**Crystals of space group R-3m: mean nearest-neighbour distance, elastic constant C13 and elastic constant C33**

The mean nearest-neighbour distance, elastic constant C13 and elastic constant C33 of 13 crystals of space group R-3m are shown below. They were computed with SevenNet 0.13.0 at the SevenNet-l3i5 level.

```
crystal	mean nearest-neighbour distance (Å)	C13 (GPa)	C33 (GPa)
Nb2CoNiSi2	2.387	145	211
Mg2InN	2.441	21	78
Y4MgScFe2	3.082	27	36
Hf2Ta3C5	2.260	201	491
AlCuSe2	2.345	42	218
InCuF4	2.222	54	87
Ni3SnPbS2	2.356	50	56
Sn5Te2S3	3.005	40	64
Zn2AuPtGe2	2.613	64	88
LiCu3O2	1.852	75	89
AlAuO2	2.120	83	294
In2Cu3Rh3	2.674	92	193
InP	2.421	20	76
```

The elastic constant C33 and the elastic constant C13 tend to rise together. A higher elastic constant C33 usually goes with a higher elastic constant C13. Mg2InN and Ni3SnPbS2 are an exception. Mg2InN has the higher elastic constant C33 (78 GPa against 56 GPa). Yet its elastic constant C13 is lower, at 21 GPa against 50 GPa. The comparison of AlCuSe2 with Zn2AuPtGe2 also runs against the tendency. The elastic constant C33 of AlCuSe2 is 218 GPa, and that of Zn2AuPtGe2 is 88 GPa. The elastic constant C13 of AlCuSe2, however, is lower, at 42 GPa compared with 64 GPa. Of the crystals in the table, Hf2Ta3C5 has the highest elastic constant C33, at 491 GPa. Y4MgScFe2 has the lowest, at 36 GPa.